# Calculated work function, surface energy and mean nearest-neighbour distance for films with (111) faces

We start from 11 films with (111) faces. For each of them the table gives the work function, surface energy and mean nearest-neighbour distance, calculated at the PBEsol level with Quantum ESPRESSO.

```
crystal     crystal structure    film  work function (eV)  surface energy (J/m²)  mean nearest-neighbour distance (Å)
K(111)                    bcc   7.5 Å                2.23                  0.143                               4.4299
LaPd3(111)         Cu3Au type   7.2 Å                3.71                  1.361                               2.8651
Fe(111)                   bcc   4.9 Å                4.07                  3.181                               2.3679
W(111)                    bcc  14.6 Å                4.29                  3.843                               2.6308
Cr(111)                   bcc   6.5 Å                4.33                  4.008                               2.2979
Zr(111)                   fcc  10.3 Å                4.36                  1.690                               3.0455
Ti3Au(111)         Cu3Au type   7.0 Å                4.38                  2.026                               2.8037
LiAu3(111)         Cu3Au type   9.2 Å                4.72                  1.005                               2.7950
AgAu3(111)         Cu3Au type   7.0 Å                5.15                  1.054                               2.8699
AgPt3(111)         Cu3Au type   9.1 Å                5.43                  1.538                               2.7498
Pt(111)                   fcc  15.9 Å                5.81                  1.910                               2.7619
```

The work function ranges from 2.23 eV for K(111) to 5.81 eV for Pt(111). For these crystals, the work function and the mean nearest-neighbour distance appear to vary independently of each other.